## Lattice parameter c and formation energy calculated for crystals of space group P-62m that contain silicon

We calculated the lattice parameter c and formation energy of 8 crystals of space group P-62m that contain silicon with HSE06 in the unnamed plane-wave code. The results are collected in the table.

| crystal | c (Å) | formation energy (eV/atom) |
|---|---|---|
| ZrTiSi | 3.697 | -0.89 |
| NbMoSi | 3.316 | -0.65 |
| ZrRuSi | 3.664 | -1.10 |
| HfMoSi | 3.427 | -0.67 |
| TiNbSi | 3.558 | -0.78 |
| Pd2Si | 3.465 | -0.87 |
| TaMoSi | 3.299 | -0.63 |
| Pt2Si | 3.585 | -0.81 |

Of the crystals listed, ZrTiSi has the largest lattice parameter c (3.697 Å) and TaMoSi the smallest (3.299 Å). The lattice parameter c and the formation energy tend to run in opposite directions: a larger lattice parameter c usually comes with a lower formation energy. ZrTiSi and ZrRuSi run against this tendency. The lattice parameter c is 3.697 Å for ZrTiSi and 3.664 Å for ZrRuSi, but the formation energy of ZrTiSi, -0.89 eV/atom, is higher than that of ZrRuSi, -1.10 eV/atom. Crystals that contain molybdenum, 3 in this table, reach a mean lattice parameter c of 3.347 Å. The remaining crystals have a mean of 3.594 Å.